# Band gap, electron affinity and ionisation energy, computed for films that contain arsenic

VASP 6.6.1 calculations with HSEsol supplied the band gap, electron affinity and ionisation energy of the 18 films that contain arsenic tabulated below. Relaxed structures served as input, obtained beforehand with PBEsol.

| crystal | crystal structure | film | band gap (eV) | electron affinity (eV) | ionisation energy (eV) |
|---|---|---|---|---|---|
| Al5As2P3(100) | Imm2 | 3.9 Å | 2.8 | 3.6 | 6.399 |
| Al2AsP(100) | Pmn2_1 | 5.9 Å | 0.9 | 5.0 | 5.957 |
| Al2InAsP2(11-20) | P3m1 | 6.0 Å | 1.1 | 4.8 | 5.913 |
| AlIn2AsP2(11-20) | P3m1 | 8.2 Å | 1.9 | 3.9 | 5.731 |
| MgSiAs2(110) | I-42d | 6.3 Å | 0.9 | 4.6 | 5.564 |
| AlGaInAs3(100) | Imm2 | 8.2 Å | 1.6 | 3.9 | 5.476 |
| AlGa2SbAs2(010) | Imm2 | 4.1 Å | 1.8 | 3.7 | 5.441 |
| In20Sb2As3P15(11-20) | – | 10 Å, Sb at the surface | 1.4 | 4.0 | 5.441 |
| AlGa3InAs5(010) | Imm2 | 8.1 Å | 1.5 | 3.9 | 5.403 |
| GaIn2As3(11-20) | P3m1 | 6.3 Å | 0.9 | 4.5 | 5.394 |
| In2AsN(110) | – | 9 Å, N at the surface | 0.2 | 5.1 | 5.311 |
| TaAs(100) | I4_1md | 3.4 Å | 0.4 | 4.7 | 5.184 |
| ScAlAsP(100) | Pmn2_1 | 6.1 Å | 1.5 | 3.6 | 5.091 |
| NaBeAs(11-20) | P6_3/mmc | 5.7 Å | 1.9 | 3.0 | 4.953 |
| SrCd2As2(0001) | P-3m1 | 22.0 Å | 1.0 | 3.6 | 4.578 |
| PaSbAs(100) | – | 9 Å, As at the surface | 0.4 | 4.0 | 4.466 |
| SrZnAsF(100) | – | 8 Å, As at the surface | 1.7 | 2.3 | 4.057 |
| Sr2Zn2SbAsF2(100) | – | 8 Å, Sb at the surface | 1.1 | 2.5 | 3.634 |

- In this set the band gap is largest for Al5As2P3(100) (2.8 eV) and smallest for In2AsN(110) (0.2 eV).
- A larger electron affinity goes, on the whole, with a smaller band gap.
- Against the trend, AlIn2AsP2(11-20) combines a larger electron affinity than Sr2Zn2SbAsF2(100) (3.9 eV versus 2.5 eV) with a larger band gap (1.9 eV versus 1.1 eV).
- Averaged over the 8 crystals that contain aluminium, the band gap is 1.6 eV, against 1.0 eV for the rest.